**Calculated values of densities for crystals of three elements**

We calculated the densities of 18 crystals of three elements with PBEsol, running GPAW, and the values are set out in the table below. The mean atomic mass was derived from the formula of each crystal rather than from the calculations.

| crystal | mean atomic mass (u) | density (g/cm³) |
|---|---|---|
| ZrSiO4 (C2) | 30.55 | 2.17 |
| ZrTiH2 (Pmmm) | 35.28 | 5.25 |
| GaInO3 (R3c) | 46.51 | 6.93 |
| K2GeAs2 (Ibam) | 60.13 | 3.31 |
| TiNiGe2 (Pmn2_1) | 62.95 | 7.30 |
| CaMn2Se3 (P-3m1) | 64.48 | 5.11 |
| Sr3SiS (P3m1) | 64.60 | 3.21 |
| ZrHfS4 (P2_1/m) | 66.33 | 5.66 |
| Al2CuIr (P6_3mc) | 77.43 | 8.88 |
| Cr3Mo3Sn2 (R32) | 85.16 | 9.55 |
| In4As3P (Amm2) | 89.38 | 5.43 |
| InCu2Sn (Cmmm) | 90.16 | 8.65 |
| Ga2InSb3 (Imm2) | 103.26 | 5.65 |
| In4CuPd (I422) | 104.87 | 8.97 |
| TaPbS2 (P6_3/mmc) | 113.07 | 8.86 |
| Ca2Ge3Pb3 (P-4m2) | 114.96 | 7.90 |
| CuAuSb (P4/nmm) | 127.43 | 11.46 |
| Zr3Hf4Sn (Pmm2) | 138.29 | 10.54 |

Where the mean atomic mass was higher, the density was mostly higher too. This did not hold for Ca2Ge3Pb3 and Cr3Mo3Sn2. The mean atomic mass of Ca2Ge3Pb3 was higher (114.96 u against 85.16 u), while its density was lower (7.90 g/cm³ against 9.55 g/cm³). Ca2Ge3Pb3 was the less dense of the two even though its atoms were heavier. The reason was the room they took up: the volume per atom was 24.2 Å³, against 14.8 Å³ for Cr3Mo3Sn2, and density is the mean atomic mass divided by the volume per atom. Averaged over the 4 crystals that contain copper, the density came to 9.49 g/cm³, against 6.21 g/cm³ for the remaining crystals. Of all the crystals listed, CuAuSb had the highest density and ZrSiO4 the lowest.